The table below covers 11 germanium-doped crystals. Its columns give the change in volume per atom and distance to the site's neighbours. None of these values was measured. They come from HISS calculations in the unnamed plane-wave code.

```
crystal    crystal structure                      defect  change in volume (%)  mean distance to neighbours (Å)
YC2                   I4/mmm  Ge-doped, cell of 24 atoms                  3.54                            1.791
SiO2                   I-42d  Ge-doped, cell of 24 atoms                  2.75                            2.394
AlCo               CsCl type  Ge-doped, cell of 32 atoms                  0.06                            2.400
In4CdP4S                 R3m  Ge-doped, cell of 40 atoms                 -0.52                            2.423
Co3Si               P6_3/mmc  Ge-doped, cell of 24 atoms                  1.00                            2.430
BaSi2                 P4_332  Ge-doped, cell of 48 atoms                  0.24                            2.504
Cu2ZnSnS4                I-4  Ge-doped, cell of 32 atoms                  2.28                            2.570
InAs               rock salt  Ge-doped, cell of 32 atoms                  0.54                            2.889
SnPb3Se4              Pmn2_1  Ge-doped, cell of 32 atoms                 -0.60                            3.011
InTe               rock salt  Ge-doped, cell of 32 atoms                 -0.62                            3.028
Bi                      R-3m  Ge-doped, cell of 32 atoms                 -0.90                            3.191
```

- Compare the distance to the site's neighbours with the change in volume per atom. On the whole, a larger distance to the site's neighbours comes with a smaller change in volume per atom.
- Ge-doped Cu2ZnSnS4 and Ge-doped AlCo break the pattern. Ge-doped Cu2ZnSnS4 has the larger distance to the site's neighbours, at 2.570 Å against 2.400 Å. Its change in volume per atom, 2.28 %, is larger than the 0.06 % of Ge-doped AlCo.
- A similar distance to the site's neighbours does not mean a similar change in volume per atom. Ge-doped SiO2 and Ge-doped In4CdP4S show this: 2.394 Å and 2.423 Å for the distance to the site's neighbours, but 2.75 % and -0.52 % for the change in volume per atom.